# Table of density of states near the Fermi level and mean nearest-neighbour distance for crystals of space group Pm

For 16 crystals of space group Pm I calculated the density of states near the Fermi level and mean nearest-neighbour distance with LDA, running the calculations in SIESTA. The results are in the table that follows. The mean atomic mass is given by the formula and does not depend on the calculations.

| crystal | mean atomic mass (u) | DOS within 0.2 eV of the Fermi level (states/eV per atom) | mean nearest-neighbour distance (Å) |
|---|---|---|---|
| AuB3P3 | 46.05 | 0.15 | 1.85 |
| NiPd2IrSi4 | 72.01 | 0.24 | 2.36 |
| Pd4SiGe3 | 83.96 | 0.25 | 2.47 |
| NiPdPt2Si4 | 83.45 | 0.28 | 2.36 |
| TaPtAs2Cl2 | 99.46 | 0.28 | 2.48 |
| Ni2Ir2SiGe3 | 93.48 | 0.29 | 2.37 |
| Ag3Pd3Sn2 | 110.04 | 0.34 | 2.75 |
| TaPtAs2Br2 | 114.28 | 0.35 | 2.57 |
| TaPtAs2I2 | 129.95 | 0.41 | 2.62 |
| Ta3Ru3P2 | 113.50 | 0.41 | 2.43 |
| NiCu2Sn | 76.12 | 0.44 | 2.54 |
| PtRu3SiGe3 | 93.03 | 0.47 | 2.45 |
| Al3Cu4Ru3 | 63.83 | 0.49 | 2.47 |
| Nb3IrSi4 | 72.91 | 0.55 | 2.48 |
| FeNiBP | 39.08 | 0.59 | 2.03 |
| ZrHfCoP | 89.91 | 0.77 | 2.44 |

If I sort the crystals by density of states near the Fermi level, the mean nearest-neighbour distances show no clear pattern along the list. The mean density of states near the Fermi level is 0.28 states/eV per atom for the 4 crystals that contain palladium and 0.43 states/eV per atom for all other crystals here.